**Calculated mean nearest-neighbour distance, band gap and electron affinity of films with (010) faces that contain selenium**

The following table contains the mean nearest-neighbour distance, band gap and electron affinity of 16 films with (010) faces that contain selenium. None of the values are measured. They were obtained from calculations with PBEsol in VASP 6.6.1.

```
crystal,crystal structure,film,mean nearest-neighbour distance (Å),band gap (eV),electron affinity (eV)
Pb3Se2C3O7(010),–,"8 Å, Se at the surface",1.5990,1.7,3.4
BaSeO3(010),P2_1/m,8.5 Å,1.8976,3.5,2.5
Zn5TeSeS3(010),Imm2,7.9 Å,2.3342,1.5,3.7
Ba2Bi2Se3O2(010),C2/m,8.3 Å,2.3993,1.5,3.0
ZnCdSe2(010),Cm,10.3 Å,2.4637,1.6,4.2
Cd2SeS(010),Pmc2_1,21.9 Å,2.5473,0.9,4.8
MgCd2HgSe4(010),Cm,6.4 Å,2.5712,1.5,4.2
Mg2SeS(010),Pmmn,10.6 Å,2.5947,2.0,3.1
Sc2GeTe3Se(010),Imm2,8.7 Å,2.6945,0.2,4.2
GeSnSb2Te3Se2(010),Cm,11.8 Å,2.7121,0.6,4.0
Sc2Sb2Te5Se(010),Cm,6.0 Å,2.7771,0.4,4.6
Cd2Pb3Se5(010),C2/m,12.0 Å,2.7939,0.8,3.8
Sn2Sb2Te4Se(010),Cm,6.1 Å,2.7972,0.5,3.7
Bi3SbTe5Se(010),Cm,8.6 Å,2.8142,0.7,4.2
Pb3TeSe2(010),P2_1/m,4.4 Å,2.8519,1.3,3.4
Pb4Te2SeS(010),C2/m,11.0 Å,2.9390,0.2,4.3
```

If the table is divided into the 3 crystals that contain oxygen and the others, the mean band gap of the two groups is 2.2 eV and 0.9 eV respectively. Crystals with a larger band gap tend to have a smaller mean nearest-neighbour distance, although the relation is not strict. Not every pair follows this rule. With 1.3 eV against 0.2 eV, Pb3TeSe2(010) has a larger band gap than Sc2GeTe3Se(010), but its mean nearest-neighbour distance is larger: 2.8519 Å compared with 2.6945 Å.